# Computed formation energy, volume per atom and density of states near the Fermi level of crystals of three elements

Collected below are the formation energy, volume per atom and density of states near the Fermi level of 9 crystals of three elements, obtained from r2SCAN calculations carried out with the unnamed plane-wave code.

```
crystal,structure,formation energy (eV/atom),volume per atom (Å³),DOS within 0.2 eV of the Fermi level (states/eV per atom)
NiPdSn2,Pmc2_1,-0.32,18.134,0.276
AlGaAu,half-Heusler,-0.35,18.277,0.277
Pd4SiGe,P-6m2,-0.43,14.523,0.436
TaMoC2,P4/mmm,-0.31,10.746,0.450
ScGa3C3,P-6m2,0.54,13.941,0.547
VWC2,P-3m1,-0.15,9.946,0.631
CuPtMo2,P4mm,0.02,14.676,0.659
TiNi4Ge3,Im-3m,-0.20,12.507,0.708
NbCoMo,Ima2,0.00,14.610,1.003
```

At the upper end of the formation energy values stands ScGa3C3 with 0.54 eV/atom. The lower end is held by Pd4SiGe, with -0.43 eV/atom. Broadly speaking, formation energy and density of states near the Fermi level move together: the crystals whose formation energy is higher mostly show a higher density of states near the Fermi level. The tendency is not without exceptions. Thus ScGa3C3 has a higher formation energy than TiNi4Ge3 (0.54 eV/atom against -0.20 eV/atom), yet its density of states near the Fermi level is lower: 0.547 states/eV per atom compared with 0.708 states/eV per atom.